Computed effective electron mass and electron affinity for single layers

This table collects SCAN results for the effective electron mass and electron affinity of 9 single layers. I performed the calculations with VASP 6.6.1. The structures used here had been relaxed beforehand with r2SCAN+D3(BJ), a different method.

```
crystal      electron mass (mₑ)  electron affinity (eV)
GeSn2Se6                  0.330                   5.494
BiSb3Te2Se4               0.113                   4.765
CdMoTeO6                  1.053                   4.802
HgPbTe2                   0.042                   4.860
Bi2Sb2Te5S                0.110                   4.436
W2MoS6                    0.347                   4.216
ZnCdBr2Cl2                0.409                   3.414
WS2                       0.284                   3.999
HfPt2S6                   1.027                   4.592
```

I find the largest electron affinity for GeSn2Se6 and the smallest for ZnCdBr2Cl2, at 5.494 eV and 3.414 eV respectively. No consistent trend links the electron affinity to the effective electron mass among these crystals.